### Crystals of space group P4/nmm and their calculated bulk modulus and elastic constant C13

For 11 crystals of space group P4/nmm, the bulk modulus and elastic constant C13 given below were obtained from PBE calculations performed in VASP.

| crystal | bulk modulus (GPa) | C13 (GPa) |
|---|---|---|
| WSiAs | 167.5 | 121.93 |
| YScN2 | 169.8 | 87.46 |
| WMoSi4 | 209.7 | 88.82 |
| SrCoAgAs2 | 79.2 | 54.91 |
| BaZnNF | 70.2 | 44.55 |
| NaMgSb | 27.3 | 14.79 |
| LuHS | 91.7 | 55.86 |
| BaZnAsF | 49.0 | 32.66 |
| ScInN2 | 177.0 | 122.23 |
| CsLiBrCl | 15.3 | 5.88 |
| KMgSb | 22.5 | 12.89 |

The bulk modulus of WMoSi4, 209.7 GPa, is the highest bulk modulus in the set. At the other end lies CsLiBrCl, with 15.3 GPa. Across the table, bulk modulus and elastic constant C13 tend to increase together: crystals with a higher bulk modulus mostly have a higher elastic constant C13. Comparing YScN2 with WSiAs gives a counterexample. The bulk modulus of YScN2 (169.8 GPa) exceeds that of WSiAs (167.5 GPa), while the elastic constant C13 of YScN2 (87.46 GPa) is lower than that of WSiAs (121.93 GPa).